Calculated electron affinity and surface energy of films that contain indium

For 7 films that contain indium, the electron affinity and surface energy were calculated in the unnamed code with PBE, and the table collects the results.

```
crystal            crystal structure    film  electron affinity (eV)  surface energy (J/m²)
In5AsN4(100)                    Imm2   3.7 Å                    4.02                    0.6
In3Sb2As(010)                   Imm2  13.8 Å                    4.33                    0.4
YGaIn2N4(010)                     Cm   5.4 Å                    3.92                    1.2
In6SbAs2P3(10-10)               P31m  19.5 Å                    4.38                    0.4
In2SbAs(100)                   P-4m2  20.4 Å                    4.45                    0.4
AlGaIn2P4(11-20)                P3m1   6.1 Å                    4.39                    0.6
MgAlInO4(11-20)                  R3m   6.6 Å                    4.03                    1.1
```

The electron affinity ranged from 3.92 eV for YGaIn2N4(010) to 4.45 eV for In2SbAs(100). Where the electron affinity was larger, the surface energy was usually lower. This did not hold for AlGaIn2P4(11-20) and In3Sb2As(010). AlGaIn2P4(11-20) had a larger electron affinity (4.39 eV, against 4.33 eV for In3Sb2As(010)), and yet its surface energy was higher: 0.6 J/m² against 0.4 J/m². Although In5AsN4(100) and MgAlInO4(11-20) were nearly equal in electron affinity (4.02 eV, 4.03 eV), the surface energy was 0.6 J/m² for In5AsN4(100) and 1.1 J/m² for MgAlInO4(11-20). For the crystals that contain antimony, 3 in all, the mean electron affinity came to 4.39 eV. The others averaged 4.09 eV.